**Calculated surface energy and work function for films that contain molybdenum**

The surface energy and work function shown for these 11 films that contain molybdenum come from LDA calculations run in CP2K.

\begin{tabular}{lrrrr}
\hline
crystal & crystal structure & film & surface energy (J/m²) & work function (eV) \\
\hline
CoNiMo2(110) & Pmmm & 4.3 Å & 3.0 & 5.23 \\
TiMoSi2(010) & P2\_1/m & 5.9 Å & 2.3 & 4.68 \\
MoC(11-20) & WC type & 5.8 Å & 4.0 & 4.68 \\
MoB(110) & I4\_1/amd & 6.6 Å & 3.2 & 5.21 \\
MoP(11-20) & WC type & 8.0 Å & 3.0 & 4.92 \\
ZrAlMoN3(110) & I4mm & 8.6 Å & 1.4 & 3.38 \\
Ti2AlMo(110) & Heusler & 6.7 Å & 2.4 & 4.73 \\
Mo2C(001) & Pbcn & 7.8 Å & 3.8 & 4.08 \\
TiMo3C2N2(11-20) & P-3m1 & 5.7 Å & 3.5 & 4.30 \\
TiMo(010) & Cmme & 6.8 Å & 2.6 & 5.02 \\
MoSi2(110) & I4/mmm & 6.8 Å & 2.6 & 4.68 \\
\hline
\end{tabular}

The work function and the surface energy vary here without a clear connection. At 5.23 eV, the work function of CoNiMo2(110) is the largest in the table. That of ZrAlMoN3(110), at 3.38 eV, is the smallest. With almost equal work function, 4.68 eV for MoC(11-20) and 4.73 eV for Ti2AlMo(110), the two differ clearly in surface energy: 4.0 J/m² against 2.4 J/m².